Results for films with (110) faces that contain oxygen: work function and mean nearest-neighbour distance

The following table holds work function and mean nearest-neighbour distance of 12 films with (110) faces that contain oxygen, as computed with PBE in VASP 6.6.1.

| crystal | crystal structure | film | work function (eV) | mean nearest-neighbour distance (Å) |
|---|---|---|---|---|
| LiTiO2(110) | P4/mmm | 6.3 Å | 2.325 | 1.985 |
| GdO(110) | zinc blende | 5.7 Å | 2.826 | 2.207 |
| MnO(110) | rock salt | 4.7 Å | 3.369 | 2.124 |
| Si4SeO7(110) | – | 12 Å, Se at the surface | 3.420 | 1.826 |
| Si4SO7(110) | – | 12 Å, S at the surface | 3.951 | 1.795 |
| Li2InAgO2(110) | – | 9 Å, Ag at the surface | 4.283 | 2.039 |
| MoSO(110) | half-Heusler | 5.9 Å | 4.477 | 2.184 |
| Li2InAuO2(110) | – | 9 Å, Au at the surface | 4.547 | 2.081 |
| ZnCdO2(110) | P4/mmm | 4.6 Å | 4.837 | 2.170 |
| Fe3Sb3Se4O8(110) | – | 7 Å, Se at the surface | 4.862 | 2.053 |
| Zn2TeO(110) | – | 9 Å, O at the surface | 5.266 | 2.184 |
| Nb2Sn3O10(110) | – | 7 Å, Nb at the surface | 5.876 | 1.948 |

The work function does not follow the mean nearest-neighbour distance in any clear way here. Nb2Sn3O10(110) has the largest work function in the table, at 5.876 eV, and LiTiO2(110) the smallest, at 2.325 eV.